Minimum optical phonon frequency and density for crystals of space group P6_3/mmc

Each of the 17 crystals of space group P6_3/mmc below appears with its minimum optical phonon frequency and density, computed with PBE in the unnamed code.

```
crystal   min. optical phonon at Γ (cm⁻¹)  density (g/cm³)
Mn3Ir                               33.95             12.7
Hf4AlN3                             38.43             11.8
VWN2                                99.02             11.6
TaGe                                33.78              9.5
NbVN2                              137.80              7.3
La2Ge                               49.59              6.8
Li2AuP                              30.85              6.5
Zr4AlN3                             49.95              6.3
LaAgO2                              27.47              5.9
BaTiO3                            -161.92              5.8
GaInSe3                           -117.52              5.4
ScInO3                              68.04              5.2
AlCuO2                              75.66              5.0
Ti4AlN3                             67.23              4.8
BaZrS3                             -56.08              4.2
Rb3As                               35.09              3.1
Ca3BAsO3                            76.86              3.1
```

Sorting the entries by density gives no recognizable pattern in the minimum optical phonon frequency. For LaAgO2 and BaTiO3, the density is nearly identical (5.9 g/cm³, 5.8 g/cm³), while the minimum optical phonon frequency is 27.47 cm⁻¹ and -161.92 cm⁻¹ respectively.

Where a frequency below is negative, it denotes an imaginary mode, which indicates that the structure is unstable as given.